Below are 9 films that contain platinum. For each, the table gives work function and density of states near the Fermi level as calculated with PBEsol in GPAW. Geometries were not relaxed here. They were taken from a relaxation with r2SCAN.

```json
[
  {"crystal": "CaGaPt(010)", "crystal structure": "Pnma", "film": "8.8 Å", "work function (eV)": 3.590, "DOS within 0.2 eV of the Fermi level (states/eV per atom)": 0.562},
  {"crystal": "Sc4GaPt3(11-20)", "crystal structure": "R-3m", "film": "11.6 Å", "work function (eV)": 3.764, "DOS within 0.2 eV of the Fermi level (states/eV per atom)": 0.627},
  {"crystal": "PtSn4(001)", "crystal structure": "Ccce", "film": "6.4 Å", "work function (eV)": 4.187, "DOS within 0.2 eV of the Fermi level (states/eV per atom)": 0.509},
  {"crystal": "PdPtSiGe(010)", "crystal structure": "Pmc2_1", "film": "6.1 Å", "work function (eV)": 4.406, "DOS within 0.2 eV of the Fermi level (states/eV per atom)": 0.426},
  {"crystal": "Al2Pt(110)", "crystal structure": "antifluorite", "film": "10.4 Å", "work function (eV)": 4.589, "DOS within 0.2 eV of the Fermi level (states/eV per atom)": 0.447},
  {"crystal": "PtGe(001)", "crystal structure": "Pnma", "film": "9.1 Å", "work function (eV)": 4.740, "DOS within 0.2 eV of the Fermi level (states/eV per atom)": 0.430},
  {"crystal": "Pt2SiGe(100)", "crystal structure": "Pmn2_1", "film": "7.3 Å", "work function (eV)": 4.866, "DOS within 0.2 eV of the Fermi level (states/eV per atom)": 0.426},
  {"crystal": "PdPtSi2(010)", "crystal structure": "Pmc2_1", "film": "12.0 Å", "work function (eV)": 4.899, "DOS within 0.2 eV of the Fermi level (states/eV per atom)": 0.451},
  {"crystal": "Au8Pt(001)", "crystal structure": "I4/mmm", "film": "8.1 Å", "work function (eV)": 5.062, "DOS within 0.2 eV of the Fermi level (states/eV per atom)": 0.296}
]
```

The density of states near the Fermi level of Sc4GaPt3(11-20) is 0.627 states/eV per atom, the highest here. The density of states near the Fermi level of Au8Pt(001) is 0.296 states/eV per atom, the lowest here. There is a tendency here. Crystals with a larger work function usually have a lower density of states near the Fermi level. PdPtSi2(010) goes against this: its work function is larger than that of PdPtSiGe(010) (4.899 eV against 4.406 eV), yet its density of states near the Fermi level is higher (0.451 states/eV per atom against 0.426 states/eV per atom).